**Gap between filled and empty levels and outward shift of the neighbours in a set of point defects in crystals that contain tin**

This table gathers calculated gap between filled and empty levels and outward shift of the neighbours for 10 point defects in crystals that contain tin. The calculations were done in the unnamed plane-wave code with rVV10.

| crystal | crystal structure | defect | gap between filled and empty levels (eV) | mean outward shift of neighbours (Å) |
|---|---|---|---|---|
| Ge4Sn4TeSe7 | Pm | Te-on-Ge antisite (site 2 of 4), cell of 32 atoms | 0.083 | 0.2 |
| Ti2Sn3Se2S8 | P3m1 | Sn-on-Ti antisite (site 2 of 2), cell of 45 atoms | 0.000 | 0.1 |
| GeSnSe2 | Pmn2_1 | Sn-on-Ge antisite, cell of 32 atoms | 0.680 | 0.1 |
| PtSn3Se8 | P-3m1 | Se vacancy (site 4 of 4), cell of 35 atoms | 0.000 | 0.1 |
| Ti2Sn3Se4S6 | P3m1 | Se-on-S antisite (site 4 of 6), cell of 45 atoms | 0.156 | 0.0 |
| TiSnSe4 | P3m1 | Se vacancy (site 2 of 4), cell of 23 atoms | 0.000 | 0.0 |
| Ge3SnSe3S | Pm | Sn vacancy, cell of 31 atoms | 0.000 | -0.1 |
| SiSnS4 | P-4m2 | S vacancy (next to 2 Sn), cell of 23 atoms | 0.000 | -0.2 |
| GeSnSeS | Pm | S vacancy (next to 1 Ge and 2 Sn), cell of 31 atoms | 0.444 | -0.3 |
| Ge4SnTe4S | R3m | Te vacancy (site 2 of 4), cell of 29 atoms | 0.000 | -0.4 |

In this table the gap between filled and empty levels and the outward shift of the neighbours are not related in any clear way.